For 14 point defects in crystals that contain oxygen, the table gives the distance to the site's neighbours, change in volume per atom and density of states near the Fermi level as obtained from HSE06 calculations carried out with the unnamed plane-wave code.

<table>
<tr><th>crystal</th><th>crystal structure</th><th>defect</th><th>mean distance to neighbours (Å)</th><th>change in volume (%)</th><th>DOS within 0.4 eV of the Fermi level (states/eV per atom)</th></tr>
<tr><td>Sc6In2O</td><td>Fm-3m</td><td>Cd-doped, cell of 36 atoms</td><td>3.18</td><td>-0.1</td><td>0.82</td></tr>
<tr><td>La2CuO4</td><td>I4/mmm</td><td>Cl-doped, cell of 35 atoms</td><td>2.69</td><td>2.9</td><td>0.08</td></tr>
<tr><td>CdO</td><td>rock salt</td><td>6.25% As</td><td>2.57</td><td>4.6</td><td>0.22</td></tr>
<tr><td>Ti5Ge3O</td><td>P6_3/mcm</td><td>Mn-doped, cell of 36 atoms</td><td>2.54</td><td>-1.3</td><td>0.40</td></tr>
<tr><td>Nb4O5</td><td>P4_2/nmc</td><td>Se-doped, cell of 36 atoms</td><td>2.43</td><td>3.5</td><td>0.18</td></tr>
<tr><td>BaNb4O6</td><td>P4/mmm</td><td>Sb-doped, cell of 33 atoms</td><td>2.23</td><td>2.9</td><td>0.16</td></tr>
<tr><td>Sr2Cu3O5</td><td>Cmmm</td><td>Ag-doped, cell of 40 atoms</td><td>2.22</td><td>0.7</td><td>0.16</td></tr>
<tr><td>Ti2O3</td><td>R-3c</td><td>4.17% F</td><td>2.17</td><td>0.5</td><td>0.25</td></tr>
<tr><td>SrCu2O3</td><td>Cmmm</td><td>Ag-doped, cell of 36 atoms</td><td>2.15</td><td>1.6</td><td>0.23</td></tr>
<tr><td>CoPtO2</td><td>R-3m</td><td>25% Ag</td><td>2.09</td><td>1.8</td><td>0.13</td></tr>
<tr><td>NbO</td><td>Pm-3m</td><td>4.17% W</td><td>2.07</td><td>-0.3</td><td>0.30</td></tr>
<tr><td>IrO2</td><td>rutile</td><td>6.25% C</td><td>1.91</td><td>0.9</td><td>0.31</td></tr>
<tr><td>RuO2</td><td>P4_2/mnm</td><td>C-doped, cell of 24 atoms</td><td>1.89</td><td>1.2</td><td>0.23</td></tr>
<tr><td>BaRuO3</td><td>P6_3/mmc</td><td>N-doped, cell of 30 atoms</td><td>1.86</td><td>1.0</td><td>0.27</td></tr>
</table>

If the crystals are compared in pairs, the one with the higher density of states near the Fermi level mostly has the smaller change in volume per atom. CdO with 6.25% As and CoPtO2 with 25% Ag go against this trend. CdO with 6.25% As has the higher density of states near the Fermi level of the two (0.22 states/eV per atom against 0.13 states/eV per atom), yet its change in volume per atom, 4.6 %, is larger than that of CoPtO2 with 25% Ag, 1.8 %.